We calculated the effective electron mass and effective hole mass of 7 crystals of space group P4mm that contain oxygen with r2SCAN, using VASP 6.6.1. The table collects the results. The crystal structures were relaxed beforehand with rev-vdW-DF2, a different method from the one used here. The mean atomic mass is not a calculated result. It follows from the formula.

```
crystal	electron mass (mₑ)	hole mass (mₑ)	mean atomic mass (u)
FeSbO3	1.88	0.64	45.1
Ti2GePbO6	1.10	0.60	47.2
MgSn5O6	0.39	1.21	59.5
MgPbO2	0.64	1.53	65.9
CaCdSnO3	0.42	1.20	53.2
AlSbO3	0.34	0.45	39.3
ScSbO3	0.31	0.57	42.9
```

The effective hole mass ranges from 0.45 mₑ for AlSbO3 up to 1.53 mₑ for MgPbO2. Crystals with a higher mean atomic mass mostly have a larger effective hole mass too. Compare Ti2GePbO6 and FeSbO3. The mean atomic mass of Ti2GePbO6 is higher, 47.2 u against 45.1 u, but its effective hole mass is smaller: 0.60 mₑ against 0.64 mₑ. The 3 crystals that contain antimony have a mean effective hole mass of 0.55 mₑ. The others average 1.14 mₑ.